**Calculated density, formation energy and volume per atom of crystals that contain silicon**

Using Quantum ESPRESSO at the AM05 level, the density, formation energy and volume per atom were computed for 9 crystals that contain silicon, and the table below reports them. The mean atomic mass listed here is derived from the formula, not computed by the workflow.

| crystal | density (g/cm³) | formation energy (eV/atom) | volume per atom (Å³) | mean atomic mass (u) |
|---|---|---|---|---|
| Rb2PtSi2 (P-3m1) | 3.425 | 0.03 | 40.940 | 84.44 |
| HfPdSi (half-Heusler) | 9.573 | −0.78 | 18.097 | 104.33 |
| ZrSiC2 (P6_3mc) | 4.530 | 0.04 | 13.135 | 35.83 |
| HfSiC2 (P6_3mc) | 7.341 | 0.01 | 13.040 | 57.65 |
| TiSiC2 (P6_3mc) | 3.578 | −0.07 | 11.600 | 24.99 |
| ZrSiCN (P4/mmm) | 5.502 | −0.41 | 10.965 | 36.33 |
| Ni3Si (Cu3Au type) | 8.227 | −0.55 | 10.302 | 51.04 |
| Si3N4 (I-43d) | 3.445 | −1.06 | 9.659 | 20.04 |
| HfSi5N8 (F-43m) | 5.564 | −1.01 | 9.187 | 30.78 |

The highest formation energy in this set belongs to ZrSiC2 (0.04 eV/atom), and the lowest formation energy belongs to Si3N4 (−1.06 eV/atom). Comparing the columns shows that a larger volume per atom mostly accompanies a higher formation energy, even if the pattern has exceptions. One exception is TiSiC2 compared with HfPdSi. Although the formation energy of TiSiC2 is higher, at −0.07 eV/atom against −0.78 eV/atom, its volume per atom of 11.600 Å³ is smaller than the 18.097 Å³ of HfPdSi.